# Crystals of space group Pn-3m: band gaps

For 11 crystals of space group Pn-3m, band gaps were calculated with PBE, using GPAW 26.7.0. The table gives the results. Before these calculations, all structures had been relaxed with PBEsol. The formula alone gives the mean atomic mass. It is not an output of the calculations.

```
crystal  band gap (eV)  mean atomic mass (u)
In2S              0.00                  87.2
Cu2S              1.42                  53.1
Hg3Bi2            0.00                 203.9
In2O              0.00                  81.9
Ag2S              1.72                  82.6
Cd3Bi2            0.00                 151.0
Li2O              2.79                  10.0
Hg2O              0.00                 139.1
Na2O              0.67                  20.7
Li2S              2.96                  15.3
Cu2O              0.61                  47.7
```

Sorting by band gap brings out an inverse trend. A larger band gap generally means a lower mean atomic mass. Ag2S and Cu2O go against this. Ag2S has the larger band gap (1.72 eV against 0.61 eV), yet its mean atomic mass is higher: 82.6 u against 47.7 u.